The band gap and ionisation energy of films with (10-10) faces that contain sulfur from calculation

For 19 films with (10-10) faces that contain sulfur, the band gap and ionisation energy given below were calculated with PBE in VASP.

```
crystal               crystal structure                     film  band gap (eV)  ionisation energy (eV)
Mg6Te2SeS3(10-10)                  P31m                    6.4 Å            2.6                    5.86
Zn2SeS(10-10)                    P6_3mc                    3.4 Å            2.2                    5.77
CaMgS2(10-10)                      R-3m                    6.7 Å            1.8                    5.09
Zn4S3O(10-10)                         –   13 Å, O at the surface            1.6                    5.58
Mg2TeS(10-10)                         –    7 Å, S at the surface            1.4                    5.42
Mg2Zn3SnSe3S3(10-10)               P31m                    6.0 Å            1.4                    4.96
GaInS3(10-10)                       R32                    7.4 Å            1.3                    6.27
CdS(10-10)                     wurtzite                   18.2 Å            1.3                    5.96
Zn3Te2S(10-10)                        –   11 Å, S at the surface            1.2                    5.47
ScInS3(10-10)                  P6_3/mmc                    7.2 Å            1.1                    6.11
Pb4SeS3(10-10)                     R-3m                    3.7 Å            1.0                    4.57
Cd3Te2S(10-10)                        –   12 Å, S at the surface            1.0                    5.53
Zn3TeS2(10-10)                        –  10 Å, Te at the surface            0.8                    4.43
Zn4TeS3(10-10)                        –  13 Å, Te at the surface            0.8                    4.44
Sn2PbS3(10-10)                    P-3m1                   14.5 Å            0.8                    4.80
PbS(10-10)                       P6_3mc                   14.2 Å            0.7                    4.84
Pb3Te2S(10-10)                    P-3m1                    7.8 Å            0.6                    4.63
NaS(10-10)                        P-62m                   17.7 Å            0.4                    3.75
MgS(10-10)                       P6_3mc                   10.5 Å            0.3                    4.30
```

Crystals with a larger band gap tend to have a higher ionisation energy as well. CaMgS2(10-10) is an exception: its band gap is larger than that of ScInS3(10-10) (1.8 eV against 1.1 eV), yet its ionisation energy is lower (5.09 eV against 6.11 eV).

The same irregularity appears for Zn2SeS(10-10) relative to GaInS3(10-10): a larger band gap of 2.2 eV, compared with 1.3 eV, goes with a lower ionisation energy of 5.77 eV, compared with 6.27 eV. The smallest band gap, 0.3 eV, belongs to MgS(10-10), and the largest, 2.6 eV, to Mg6Te2SeS3(10-10). Crystals that contain selenium, 4 in number, average 1.8 eV in band gap, while the remainder average 1.0 eV.